**Defect formation energy and density of states near the Fermi level of hydrogen interstitials**

The table below lists the defect formation energy and density of states near the Fermi level of 10 hydrogen interstitials, all calculated with PBEsol in VASP 6.6.1.

<table>
<tr><th>crystal</th><th>crystal structure</th><th>defect</th><th>defect formation energy (eV)</th><th>DOS within 0.4 eV of the Fermi level (states/eV per atom)</th></tr>
<tr><td>InN</td><td>rock salt</td><td>H interstitial, cell of 33 atoms</td><td>1.001</td><td>0.05</td></tr>
<tr><td>Hf</td><td>hcp</td><td>H interstitial, cell of 37 atoms</td><td>−0.462</td><td>0.89</td></tr>
<tr><td>La5Sb3</td><td>P6_3/mcm</td><td>H interstitial, cell of 33 atoms</td><td>−1.003</td><td>0.91</td></tr>
<tr><td>CuIr</td><td>WC type</td><td>H interstitial, cell of 37 atoms</td><td>0.222</td><td>1.05</td></tr>
<tr><td>IrMo</td><td>R-3m</td><td>H interstitial, cell of 33 atoms</td><td>0.252</td><td>0.80</td></tr>
<tr><td>ZrTiH2</td><td>Pmmm</td><td>H interstitial, cell of 33 atoms</td><td>−0.845</td><td>0.58</td></tr>
<tr><td>TaMoN2</td><td>P-3m1</td><td>H interstitial, cell of 33 atoms</td><td>1.791</td><td>0.37</td></tr>
<tr><td>IrWO4</td><td>Cmmm</td><td>H interstitial, cell of 25 atoms</td><td>0.658</td><td>0.27</td></tr>
<tr><td>CoNiSi4</td><td>P4/mmm</td><td>H interstitial, cell of 25 atoms</td><td>0.926</td><td>0.16</td></tr>
<tr><td>TiSi</td><td>Cmmm</td><td>H interstitial, cell of 33 atoms</td><td>0.612</td><td>0.58</td></tr>
</table>

In general, the defect formation energy falls as the density of states near the Fermi level rises, though not in every case. The trend does not hold for the H interstitial in CuIr and the H interstitial in ZrTiH2. Although the density of states near the Fermi level of the H interstitial in CuIr is higher (1.05 states/eV per atom compared with 0.58 states/eV per atom), its defect formation energy of 0.222 eV is higher than the −0.845 eV of the H interstitial in ZrTiH2. Among the crystals listed, the H interstitial in CuIr has the highest density of states near the Fermi level, at 1.05 states/eV per atom, while the H interstitial in InN has the lowest, at 0.05 states/eV per atom.

Each defect is neutral, and its energy is stated for atoms exchanged with the pure elements.